# Table of band gaps for crystals that contain magnesium

Using GPAW 26.7.0 with PBE0@PBE, band gaps were calculated for 11 crystals that contain magnesium. The table gives the results. All calculations start from structures relaxed with PBE. The column for mean atomic mass is taken from the formula of each crystal.

```
crystal       structure  band gap (eV)  mean atomic mass (u)
MgCd3HgTe5          R3m            1.6                 120.0
MgPb4Se2S3           Cm            1.7                 110.7
MgCd2SeS2          P3m1            2.6                  65.4
MgZn2CdTe4           Cm            2.6                  97.2
MgZnCd2O4            Pm            2.6                  47.3
MgBeCd2Te4           Cm            2.7                  96.1
Mg4Se3S           Pm-3m            3.4                  45.8
Mg2AlGaIn2O8         Pm            4.4                  35.9
Mg2SO            P4/mmm            5.1                  24.2
CsMgCl3        P6_3/mmc            7.2                  52.7
MgZnF4             Cmmm            8.2                  27.6
```

In general, the mean atomic mass falls as the band gap rises, with a few departures. Compare MgBeCd2Te4 with MgZnCd2O4. The band gap of MgBeCd2Te4 is 2.7 eV, that of MgZnCd2O4 2.6 eV, and yet the mean atomic mass of MgBeCd2Te4 (96.1 u) is higher than that of MgZnCd2O4 (47.3 u). Splitting the table, the 5 crystals that contain cadmium give a mean band gap of 2.4 eV, and the remaining ones 5.0 eV. Between MgCd3HgTe5 (1.6 eV) and MgZnF4 (8.2 eV) lies the whole spread of band gap in this table.